**Crystals that contain tungsten: calculated density and mean nearest-neighbour distance**

The table below contains 7 crystals that contain tungsten, together with their density and mean nearest-neighbour distance as calculated in UPET with PET-MAD-S 1.6+D3(BJ).

```
crystal         density (g/cm³)  mean nearest-neighbour distance (Å)
W4Se5S3 (Pm)                8.6                                 2.46
WSeS (P3m1)                 8.5                                 2.45
WSeS (Pm)                   8.4                                 2.44
W3MoSe6S2 (Pm)              8.2                                 2.46
W2SeS3 (P2/m)               8.0                                 2.42
W3MoS8 (Pmm2)               7.0                                 2.41
Ca3WO6 (R-3)                4.8                                 2.03
```

As a general tendency, the density is higher where the mean nearest-neighbour distance is larger. One exception concerns W3MoSe6S2 and WSeS (P3m1). The mean nearest-neighbour distance is larger for W3MoSe6S2 (2.46 Å) than for WSeS (P3m1) (2.45 Å), while the density of W3MoSe6S2, at 8.2 g/cm³, is lower than that of WSeS (P3m1), at 8.5 g/cm³.